Point defects in crystals that contain lead: gap between filled and empty levels and defect formation energy from calculations

Let's start with the table. It holds the gap between filled and empty levels and defect formation energy of 14 point defects in crystals that contain lead, all computed with PBEsol in the unnamed plane-wave code.

| crystal | crystal structure | defect | gap between filled and empty levels (eV) | defect formation energy (eV) |
|---|---|---|---|---|
| MoPbO4 | I4_1/a | O vacancy, cell of 23 atoms | 0.028 | 5.2 |
| ZrTiPb2O6 | Cm | Pb vacancy (site 1 of 2), cell of 29 atoms | 0.000 | 4.5 |
| ScTaPb2O6 | Amm2 | Pb vacancy, cell of 29 atoms | 0.668 | 4.0 |
| PbO2 | Pbcn | O interstitial, cell of 25 atoms | 0.000 | 3.0 |
| Sn3PbO4 | – | Sn vacancy (site 1 of 2), sheet, cell of 31 atoms | 0.305 | 3.0 |
| SnPbSe2 | Cm | Se vacancy (site 4 of 6), cell of 23 atoms | 0.000 | 2.2 |
| Sn2Pb5Se3S4 | Imm2 | S vacancy (site 4 of 4), cell of 27 atoms | 0.000 | 2.2 |
| Sn3PbTe4 | Cmmm | Te-on-Sn antisite (site 1 of 2), cell of 32 atoms | 0.000 | 1.6 |
| Ti3PbO8 | Cmmm | O vacancy (next to 1 Pb and 2 Ti), cell of 23 atoms | 1.598 | 1.5 |
| CdPbAs2 | I-42d | As-on-Cd antisite, cell of 32 atoms | 0.000 | 1.1 |
| Pb7Te5S2 | R-3m | S interstitial, cell of 43 atoms | 0.448 | 1.0 |
| Si3Ge6SnPb2 | P31m | Pb vacancy, cell of 35 atoms | 0.000 | 0.5 |
| Pb8Te4Se3S | C2/m | S-on-Se antisite (site 1 of 2), cell of 32 atoms | 0.426 | 0.0 |
| SnPb5Te4S2 | Pm | S-on-Te antisite (site 1 of 4), cell of 24 atoms | 0.177 | -0.2 |

Knowing the gap between filled and empty levels of a crystal here doesn't let you guess its defect formation energy. There is no clear pattern between them. Each defect is neutral, and its energy is given for atoms exchanged with the pure elements.